### Crystals that contain phosphorus: band gap, formation energy and mean nearest-neighbour distance

Listed below are the band gap, formation energy and mean nearest-neighbour distance of 13 crystals that contain phosphorus, as calculated in GPAW with PBE+D3(BJ).

| crystal | structure | band gap (eV) | formation energy (eV/atom) | mean nearest-neighbour distance (Å) |
|---|---|---|---|---|
| As5P3O12 | P1 | 3.01 | -1.290 | 1.721 |
| Al3B3Sb2PN3 | P-62m | 0.00 | 0.029 | 1.891 |
| AlB3P4 | P-6m2 | 0.00 | 0.451 | 1.983 |
| RhP4 | Immm | 0.00 | -0.009 | 2.338 |
| PtP2 | CdI2 type | 0.00 | -0.266 | 2.417 |
| Ga3As2P | P3m1 | 0.73 | -0.324 | 2.421 |
| Al3SbAsP | Cm | 0.87 | -0.333 | 2.431 |
| ScNbP2Br2 | Pm | 0.63 | -0.928 | 2.510 |
| ReMoP2Br2 | P-6m2 | 0.00 | -0.092 | 2.516 |
| Mo2PTe2 | R-3m | 0.00 | -0.197 | 2.566 |
| ZrPCl | P3m1 | 1.73 | -1.188 | 2.572 |
| HfPI | P3m1 | 1.52 | -0.918 | 2.681 |
| CaMgPBr | R3m | 1.89 | -1.395 | 2.728 |

A tendency can be observed for the band gap to be smaller in crystals whose formation energy is higher, though not without exceptions. Compared with ScNbP2Br2, Al3SbAsP has the higher formation energy (-0.333 eV/atom against -0.928 eV/atom) and nevertheless the larger band gap (0.87 eV against 0.63 eV), contrary to the tendency. The mean band gap is 1.54 eV for the 3 crystals that contain arsenic and 0.58 eV for those that do not.